Maximum zone-centre phonon frequency without LO shift and mean nearest-neighbour distance of crystals of space group P-4m2, calculated values

For 12 crystals of space group P-4m2, the maximum zone-centre phonon frequency without LO shift and mean nearest-neighbour distance were computed with PBEsol in VASP. The table shows them.

```
crystal	max. phonon at Γ, no LO shift (cm⁻¹)	mean nearest-neighbour distance (Å)
Mn2TeSe	212	2.56
HgPbS2	252	2.63
NbGe2Sn	271	2.56
ZrTiCo2As2	298	2.44
Ca2CdSe2F2	328	2.47
Ga4As3P	348	2.42
ZrTiCo2P2	391	2.38
Al2Ga2As3P	417	2.43
Cs2K3AgTeO2	524	2.63
ScGaCuC2	526	2.19
Cu2NF	675	1.93
ScTaO4	682	2.02
```

The maximum zone-centre phonon frequency without LO shift is highest for ScTaO4 (682 cm⁻¹) and lowest for Mn2TeSe (212 cm⁻¹). There is a tendency for the maximum zone-centre phonon frequency without LO shift to be lower in crystals whose mean nearest-neighbour distance is larger. An exception is Cs2K3AgTeO2: its mean nearest-neighbour distance is larger than that of ZrTiCo2As2 (2.63 Å against 2.44 Å), yet its maximum zone-centre phonon frequency without LO shift is higher (524 cm⁻¹ against 298 cm⁻¹). Some of these crystals exist only on paper, and calculations like these do not tell whether all of them can be made.